### Minimum direct gaps of crystals of space group P3m1 that contain carbon

For 6 crystals of space group P3m1 that contain carbon, minimum direct gaps were calculated with PW91 using GPAW. The results are tabulated below. Before the calculations, each structure was relaxed with PBEsol. The mean atomic mass column follows directly from each formula and was not calculated.

| crystal | minimum direct gap (eV) | mean atomic mass (u) |
|---|---|---|
| Si7PbC8 | 0.867 | 31.2 |
| TiSiC2 | 1.062 | 25.0 |
| Si7SnC8 | 2.514 | 25.7 |
| SiC | 3.128 | 20.0 |
| SiC7 | 3.178 | 14.0 |
| Si7GeC8 | 3.365 | 22.8 |

Where the mean atomic mass is higher, the minimum direct gap is mostly smaller. Against this tendency, Si7SnC8 has a higher mean atomic mass than TiSiC2 (25.7 u against 25.0 u) and still a larger minimum direct gap (2.514 eV against 1.062 eV).